I used VASP 6.6.1 with PBE+U to calculate the band gap on the k-point mesh, formation energy, maximum atomic spin moment and volume per atom of 15 crystals that contain zirconium. The table collects the results. Zero stands for any gap under 0.1 eV.

| crystal | gap on the k-point mesh (eV) | formation energy (eV/atom) | max. spin moment of an atom (μB) | volume per atom (Å³) |
|---|---|---|---|---|
| SrEuZr2O6 (Cmmm) | 1.37 | -3.70 | 6.7 | 14.2 |
| RbZrMnF7 (Cmcm) | 4.63 | -3.62 | 4.7 | 15.8 |
| KZrMnF7 (Cmcm) | 4.63 | -3.62 | 4.7 | 15.5 |
| Na2Zr2MnF14 (C2/m) | 0.00 | -3.40 | 3.5 | 15.4 |
| NaZrNiF7 (Cmcm) | 5.13 | -3.32 | 1.9 | 14.2 |
| ZrTlCoF7 (Cmcm) | 3.23 | -3.18 | 2.8 | 15.1 |
| ZrTa2NiO8 (P2) | 3.53 | -3.15 | 1.8 | 11.9 |
| ZrInNiF7 (Cmcm) | 3.45 | -3.13 | 1.9 | 15.1 |
| LiZrNiO4 (Pmc2_1) | 0.28 | -2.42 | 1.3 | 10.8 |
| ZrV6Pb2O18 (P1) | 1.47 | -2.33 | 1.0 | 12.4 |
| ZrCrPb2O6 (Pmm2) | 0.88 | -2.33 | 2.1 | 13.9 |
| ZrMn6O8 (R-3m) | 2.24 | -2.29 | 4.6 | 12.3 |
| Zr2Ni3O8 (C2/c) | 0.00 | -2.27 | 1.7 | 11.0 |
| ZrCr4Pb5O15 (Cmm2) | 0.60 | -1.98 | 2.9 | 13.2 |
| GdZrBi4 (Pnnm) | 0.00 | -0.41 | 6.9 | 29.8 |

- The volume per atom ranges from 10.8 Å³ for LiZrNiO4 to 29.8 Å³ for GdZrBi4.
- In most pairs of crystals, the one with the larger maximum atomic spin moment also has the larger volume per atom.
- One deviation concerns ZrMn6O8 and ZrInNiF7: with 4.6 μB against 1.9 μB, ZrMn6O8 has the larger maximum atomic spin moment, yet its volume per atom, 12.3 Å³, is smaller than the 15.1 Å³ of ZrInNiF7.
- For the crystals that contain oxygen, 8 in all, the volume per atom averages 12.5 Å³, while the others average 17.3 Å³.